Point defects in crystals that contain selenium, with outward shift of the neighbours and maximum gap near the Fermi level

We calculated the outward shift of the neighbours and maximum gap near the Fermi level of 13 point defects in crystals that contain selenium with r2SCAN, using VASP 6.6.1. The table collects the results.

| crystal | crystal structure | defect | mean outward shift of neighbours (Å) | max. gap near the Fermi level (eV) |
|---|---|---|---|---|
| MgPb3Se4 | R-3m | Mg vacancy, cell of 31 atoms | 0.14 | 0.53 |
| Cd3HgSeS3 | P3m1 | S-on-Hg antisite, cell of 32 atoms | 0.13 | 0.88 |
| Tl3AsSe3 | R3m | Se-on-As antisite, cell of 28 atoms | 0.13 | 0.59 |
| Pb4Se3S | P4/mmm | Se-on-S antisite, cell of 32 atoms | 0.05 | 0.59 |
| Hf2Sn2SeS7 | Cm | Sn-on-Hf antisite, cell of 24 atoms | 0.02 | 0.71 |
| Sn4Se3S5 | R3m | Se-on-S antisite (site 3 of 3), cell of 24 atoms | 0.01 | 0.95 |
| In2CdSe4 | I-4 | In-on-Cd antisite, cell of 35 atoms | 0.00 | 1.34 |
| ZrSnSe2S2 | P-4 | Se-on-Sn antisite (next to 4 Se), cell of 24 atoms | -0.02 | 1.11 |
| MgCdSeS | P3m1 | Mg-on-Cd antisite, cell of 36 atoms | -0.08 | 2.09 |
| Zn4TeSe3 | P-43m | Se-on-Te antisite, cell of 32 atoms | -0.13 | 1.61 |
| Zn5HgSe6 | Pm | Se vacancy (site 2 of 6), cell of 23 atoms | -0.20 | 1.22 |
| K2Se3 | Cmc2_1 | Se vacancy (7-fold site), cell of 29 atoms | -0.31 | 0.94 |
| BaSe3 | P-42_1m | Se vacancy (6-fold site), cell of 31 atoms | -0.72 | 1.07 |

Crystals with a larger maximum gap near the Fermi level mostly have a smaller outward shift of the neighbours. Compare the In-on-Cd antisite in In2CdSe4 and the Se vacancy in K2Se3. The maximum gap near the Fermi level of the In-on-Cd antisite in In2CdSe4 is larger, 1.34 eV against 0.94 eV, but its outward shift of the neighbours is larger: 0.00 Å against -0.31 Å. The outward shift of the neighbours ranges from -0.72 Å for the Se vacancy in BaSe3 up to 0.14 Å for the Mg vacancy in MgPb3Se4.